**Calculated lattice parameter c and minimum direct gap for crystals of space group I-4 that contain nitrogen**

Listed below are the lattice parameter c and minimum direct gap of 7 crystals of space group I-4 that contain nitrogen, as calculated with LDA in GPAW. Keep in mind that the mean atomic mass comes from the chemical formula, not from the calculations.

| crystal | mean atomic mass (u) | c (Å) | minimum direct gap (eV) |
|---|---|---|---|
| Al2GaInN4 | 36.82 | 9.0116 | 2.2 |
| YAl2InN4 | 39.21 | 8.9662 | 2.3 |
| Mg2SiSnN4 | 31.43 | 8.7366 | 2.6 |
| Si5SnN8 | 26.51 | 6.6531 | 3.7 |
| HfSi5N8 | 30.78 | 6.5457 | 3.5 |
| ZrSi5N8 | 24.55 | 6.5400 | 3.4 |
| Si5GeN8 | 23.22 | 6.5209 | 3.9 |

Crystals with a larger minimum direct gap mostly have a smaller lattice parameter c. An exception: Si5SnN8 has a minimum direct gap of 3.7 eV and ZrSi5N8 one of 3.4 eV, so the minimum direct gap of Si5SnN8 is larger. Even so, the lattice parameter c of Si5SnN8 (6.6531 Å) is larger than that of ZrSi5N8 (6.5400 Å). Of all crystals here, Al2GaInN4 comes out with the smallest minimum direct gap, 2.2 eV. At the other end is Si5GeN8, with 3.9 eV.